Volume per atom, minimum direct gap and formation energy for a set of crystals of space group P-4m2

The volume per atom, minimum direct gap and formation energy of 11 crystals of space group P-4m2 are listed below. They were computed with VASP, using PBE. The mean atomic mass depends only on the formula, not on the calculations.

| crystal | mean atomic mass (u) | volume per atom (Å³) | minimum direct gap (eV) | formation energy (eV/atom) |
|---|---|---|---|---|
| AlInB2N4 | 27.43 | 9.2 | 1.71 | −0.43 |
| GaInN2 | 53.14 | 13.8 | 0.19 | −0.13 |
| Si5Ge6Sn | 57.91 | 23.1 | 0.32 | 0.06 |
| MgCdTe2 | 97.98 | 35.3 | 1.37 | −0.66 |
| ZrHfSi2O8 | 37.82 | 10.5 | 2.31 | −2.59 |
| ScZnInC2 | 49.84 | 15.7 | 0.30 | 0.50 |
| NbBiO4 | 60.98 | 12.8 | 0.99 | −1.89 |
| Cs2Sr2Br3Cl3 | 78.71 | 40.7 | 4.69 | −2.20 |
| Zn3CdO4 | 46.57 | 13.4 | 0.24 | −1.31 |
| MgHgS2 | 72.25 | 24.9 | 1.08 | −0.76 |
| Li4Ti2SiGeO10 | 21.34 | 10.8 | 3.61 | −2.52 |

The table shows an inverse link. A larger minimum direct gap mostly comes with a lower formation energy. AlInB2N4 and NbBiO4 go against this tendency. The minimum direct gap of AlInB2N4 is larger, 1.71 eV against 0.99 eV. Yet its formation energy is higher, −0.43 eV/atom against −1.89 eV/atom.